Table of volume per atom, elastic constant C12 and elastic constant C44: crystals of space group P3m1

Below are the volume per atom, elastic constant C12 and elastic constant C44 of 13 crystals of space group P3m1, all calculated in SevenNet 0.13.0 at the SevenNet-0 level.

| crystal | volume per atom (Å³) | C12 (GPa) | C44 (GPa) |
|---|---|---|---|
| ZrTiMoN3 | 10.6 | 197 | 98 |
| HfSi3C4 | 11.7 | 139 | 36 |
| Fe8W3Mo | 12.2 | 231 | 69 |
| CoNiIrSi6 | 14.0 | 166 | 10 |
| TaNbC | 14.2 | 163 | 47 |
| ZnIn6GeN8 | 15.0 | 93 | 46 |
| Al2CuPt | 15.1 | 115 | 29 |
| MgHg7O8 | 17.6 | 68 | 9 |
| In2CuAg | 20.6 | 51 | 0 |
| Zn2Hg2SeS3 | 24.3 | 44 | 11 |
| TiGaInAs3 | 25.6 | 37 | 12 |
| Mg3HgSe2S2 | 26.1 | 40 | 13 |
| SiGeSn2 | 28.8 | 34 | 14 |

The elastic constant C12 mostly falls as the volume per atom rises: a larger volume per atom tends to come with a lower elastic constant C12. CoNiIrSi6 goes against this: its volume per atom is larger than that of HfSi3C4 (14.0 Å³ against 11.7 Å³), yet its elastic constant C12 is higher (166 GPa against 139 GPa). Averaged over the 3 crystals that contain mercury, the elastic constant C12 is 51 GPa, against 123 GPa for the remainder. The elastic constant C12 ranges from 34 GPa for SiGeSn2 to 231 GPa for Fe8W3Mo.